Here you find 7 point defects in crystals that contain selenium, each with its substitution energy, change in volume per atom and distance to the site's neighbours. These numbers come from PBE+D3 calculations run in CP2K.

```
crystal      crystal structure                                                                 defect  substitution energy (eV)  change in volume (%)  mean distance to neighbours (Å)
Ge2Se3S                   P3m1                                              P-doped, cell of 24 atoms                     1.263                 -1.13                            2.445
BiSbTe2Se                  R3m                                             As-doped, cell of 35 atoms                     1.193                 -1.19                            3.005
Bi4Se3                    R-3m                                             Sb-doped, cell of 28 atoms                     0.311                 -0.50                            2.968
Sn2TeSeS2                 P3m1  Bi-doped, −0.75% biaxial strain in the (0001) plane, cell of 24 atoms                    -0.298                  3.56                            3.010
Sn4Te3Se2S3                 Pm                                             Cl-doped, cell of 24 atoms                    -0.881                  0.47                            2.885
Al2Se2BrCl                Pmm2     O-doped, −1.2% biaxial strain in the (001) plane, cell of 24 atoms                    -0.886                 -0.30                            1.739
Cd2SeS                    R-3m                                             Cl-doped, cell of 28 atoms                    -0.916                  1.12                            2.909
```

P-doped Ge2Se3S has the highest substitution energy of all entries (1.263 eV), while Cl-doped Cd2SeS has the lowest (-0.916 eV). Crystals with a larger change in volume per atom mostly have a lower substitution energy. An exception: Bi-doped Sn2TeSeS2 has a change in volume per atom of 3.56 % and O-doped Al2Se2BrCl one of -0.30 %, so the change in volume per atom of Bi-doped Sn2TeSeS2 is larger. Even so, the substitution energy of Bi-doped Sn2TeSeS2 (-0.298 eV) is higher than that of O-doped Al2Se2BrCl (-0.886 eV).

All defects here are neutral. Their energies refer to atoms exchanged with the pure elements.